**Table of ionisation energy and electron affinity, films that contain oxygen**

The following table contains the ionisation energy and electron affinity of 11 films that contain oxygen. All values are calculated, using PBE+D4 in CP2K 2026.2. The structures used here are those obtained from a relaxation with PBE.

```
crystal	crystal structure	film	ionisation energy (eV)	electron affinity (eV)
BaO(110)	rock salt	11.9 Å	2.7	1.07
MgO(001)	rock salt	4.3 Å	5.2	1.83
Sr4As2O(100)	I4/mmm	4.9 Å	2.7	1.84
AlGaO3(0001)	R-3	8.9 Å	6.7	3.24
LuInO3(100)	C2/m	5.8 Å	6.0	3.90
NaAuO2(100)	C2/m	8.9 Å	5.5	4.68
ZnO(10-10)	wurtzite	11.4 Å	5.9	4.96
Ga2O3(100)	C2/m	18.2 Å	7.1	5.16
BiSbO4(010)	Cmmm	3.7 Å	6.4	5.64
ZnHgO2(110)	Cmmm	18.3 Å	5.7	5.73
TeO3(11-20)	R-3c	12.6 Å	8.6	8.58
```

The electron affinity ranges from 1.07 eV for BaO(110) to 8.58 eV for TeO3(11-20). On the whole, the ionisation energy is higher where the electron affinity is larger, though the tendency is not strict. ZnHgO2(110) and AlGaO3(0001) run against this tendency. ZnHgO2(110) has the larger electron affinity of the two (5.73 eV against 3.24 eV), yet its ionisation energy is lower (5.7 eV against 6.7 eV). For MgO(001) and Sr4As2O(100) the electron affinity is 1.83 eV and 1.84 eV, nearly equal, whereas the ionisation energy is clearly different, 5.2 eV and 2.7 eV.